Crystals of space group P3m1 and their densities of states near the Fermi level

The densities of states near the Fermi level of 10 crystals of space group P3m1 were computed with revPBE in SIESTA 5.4.2. The table collects the results. The structures used here had been relaxed with PBEsol. The mean atomic mass is not a calculated result. It follows from the formula.

\begin{tabular}{lrr}
\hline
crystal & mean atomic mass (u) & DOS within 0.2 eV of the Fermi level (states/eV per atom) \\
\hline
TiV3Al2C2 & 34.83 & 0.487 \\
TiAl3Co & 37.55 & 0.643 \\
Ga2SbP & 73.05 & 0.038 \\
In2AsN & 79.64 & 0.185 \\
NiRu & 79.88 & 1.316 \\
HfNbWC3 & 81.88 & 0.347 \\
CuAg2Ru & 95.09 & 0.797 \\
In3NiPd & 101.91 & 0.305 \\
RhRu & 101.99 & 1.086 \\
GaIn2Te2Se & 105.59 & 0.380 \\
\hline
\end{tabular}

No clear relation between the density of states near the Fermi level and the mean atomic mass is apparent in these data. Crystals that contain ruthenium (3 of them) have a mean density of states near the Fermi level of 1.066 states/eV per atom, compared with 0.341 states/eV per atom for the others. At 1.316 states/eV per atom, the density of states near the Fermi level of NiRu is the highest in the set. The density of states near the Fermi level of Ga2SbP is the lowest, at 0.038 states/eV per atom.